### Computed maximum gap near the Fermi level and maximum atomic spin moment for a set of nitrogen vacancies

The table lists the maximum gap near the Fermi level and maximum atomic spin moment of 6 nitrogen vacancies, calculated with HSE06 in the unnamed code. The geometries used here were taken from earlier relaxations with PBE.

| crystal | crystal structure | defect | max. gap near the Fermi level (eV) | max. spin moment of an atom (μB) |
|---|---|---|---|---|
| ScAlN2 | Pmn2_1 | N vacancy (next to 3 Al and 1 Sc), cell of 31 atoms | 1.3 | 0.11 |
| Si2GeN4 | I-42d | N vacancy, cell of 27 atoms | 1.4 | 0.10 |
| TaAlN2O | Cc | N vacancy (next to 1 Al and 2 Ta), cell of 39 atoms | 1.7 | 0.09 |
| MgZnSi2N4 | P2_1 | N vacancy (site 1 of 4), cell of 31 atoms | 1.8 | 0.07 |
| AlN | P6_3/mmc | N vacancy, cell of 47 atoms | 2.9 | 0.03 |
| BN | zinc blende | N vacancy, cell of 31 atoms | 4.0 | 0.07 |

In most cases, a larger maximum atomic spin moment was accompanied by a smaller maximum gap near the Fermi level. Compared with the N vacancy in AlN, the N vacancy in BN had a larger maximum atomic spin moment (0.07 μB against 0.03 μB) but a larger maximum gap near the Fermi level (4.0 eV against 2.9 eV), contrary to the trend. With 0.11 μB, the N vacancy in ScAlN2 showed the largest maximum atomic spin moment of all entries. At the other end, the maximum atomic spin moment of the N vacancy in AlN was 0.03 μB.